The following table contains calculated volume per atom and longitudinal speed of sound for 6 crystals of space group Pm that contain carbon. The calculations used SevenNet-0 as implemented in SevenNet.

<table>
<tr><th>crystal</th><th>volume per atom (Å³)</th><th>longitudinal speed of sound (km/s)</th></tr>
<tr><td>Si3Ge8Sn6C3</td><td>22.135</td><td>4.0</td></tr>
<tr><td>Si5Ge8Sn6C</td><td>24.600</td><td>4.0</td></tr>
<tr><td>Hf2TiSnC2O2</td><td>14.505</td><td>4.3</td></tr>
<tr><td>La2C2BrN4Cl</td><td>16.768</td><td>4.8</td></tr>
<tr><td>Si3Ge2SnC2</td><td>16.572</td><td>5.6</td></tr>
<tr><td>Si7SnC8</td><td>11.227</td><td>9.6</td></tr>
</table>

Of the crystals listed, Si5Ge8Sn6C has the largest volume per atom (24.600 Å³) and Si7SnC8 the smallest (11.227 Å³). In general, the volume per atom is smaller where the longitudinal speed of sound is higher. La2C2BrN4Cl and Hf2TiSnC2O2 are one exception. La2C2BrN4Cl has the higher longitudinal speed of sound of the two, 4.8 km/s compared with 4.3 km/s, while its volume per atom, 16.768 Å³, is larger than that of Hf2TiSnC2O2, 14.505 Å³.